**Calculated density and Poisson's ratio of crystals of three elements**

This section reports the density and Poisson's ratio of 10 crystals of three elements. The values were computed at the MACE-MPA-0 level using MACE.

| crystal | density (g/cm³) | Poisson's ratio |
|---|---|---|
| HfP2S6 (Fdd2) | 2.80 | 0.3002 |
| Al3InS6 (R3) | 3.44 | 0.3147 |
| MgZn4S5 (Imm2) | 3.56 | 0.3205 |
| Cs2TeSe2 (Cmc2_1) | 4.33 | 0.2850 |
| Ca2SnO4 (Pbam) | 4.62 | 0.2809 |
| FeCo2S4 (spinel) | 5.00 | 0.3149 |
| InCuSe2 (Amm2) | 5.49 | 0.3558 |
| Hf3SnS8 (P2) | 5.73 | 0.3001 |
| Ta2Al3Pt (R-3m) | 11.42 | 0.2934 |
| Ta4Co7Cu (C2/m) | 12.96 | 0.3521 |

The Poisson's ratio ranges from 0.2809 for Ca2SnO4 to 0.3558 for InCuSe2. No clear trend connects the density with the Poisson's ratio here.